### Calculated minimum optical phonon frequency, longitudinal speed of sound and maximum zone-centre phonon frequency without LO shift of crystals of three elements

The table below lists the minimum optical phonon frequency, longitudinal speed of sound and maximum zone-centre phonon frequency without LO shift of 11 crystals of three elements, all calculated with PET-OMAD-S+D3(BJ) in UPET.

\begin{tabular}{lrrrr}
\hline
crystal & structure & min. optical phonon at Γ (cm⁻¹) & longitudinal speed of sound (km/s) & max. phonon at Γ, no LO shift (cm⁻¹) \\
\hline
Ti3Si3N8 & P-6 & 112 & 8.40 & 966.10 \\
BaHfS3 & P4mm & 48 & 5.04 & 366.78 \\
YSc2N3 & P-3m1 & 160 & 8.88 & 650.45 \\
Ga5SbAs4 & Cm & 54 & 4.52 & 266.51 \\
ScInN2 & P4/mmm & 166 & 7.42 & 535.62 \\
Sc5In3N8 & P3m1 & 74 & 6.87 & 621.92 \\
NaLi2As & Heusler & 178 & 5.18 & 357.72 \\
Mg3Te2Se & P3m1 & 18 & 3.73 & 310.62 \\
Sc5AlN6 & C2/m & 187 & 10.00 & 715.89 \\
Hf3Si3N8 & P-6 & -124 & 5.42 & 972.76 \\
HfRhAs & half-Heusler & 182 & 4.77 & 213.57 \\
\hline
\end{tabular}

At the top of the range, the longitudinal speed of sound of Sc5AlN6 is highest, at 10.00 km/s. At the bottom sits Mg3Te2Se, with 3.73 km/s. The maximum zone-centre phonon frequency without LO shift and the longitudinal speed of sound follow each other fairly well. A higher maximum zone-centre phonon frequency without LO shift usually means a higher longitudinal speed of sound. An exception to this trend shows up with Hf3Si3N8 and YSc2N3. Although Hf3Si3N8 has the higher maximum zone-centre phonon frequency without LO shift of the two (972.76 cm⁻¹ against 650.45 cm⁻¹), its longitudinal speed of sound is lower, at 5.42 km/s against 8.88 km/s. The maximum zone-centre phonon frequency without LO shift hardly separates Ti3Si3N8 from Hf3Si3N8 (966.10 cm⁻¹ against 972.76 cm⁻¹), while the longitudinal speed of sound does, at 8.40 km/s and 5.42 km/s. The 6 crystals that contain nitrogen have a mean longitudinal speed of sound of 7.83 km/s, compared with 4.65 km/s for the rest.

Negative values in this table of phonon frequencies are imaginary frequencies, listed with a minus sign by convention. Where they appear, the structure is not stable as given.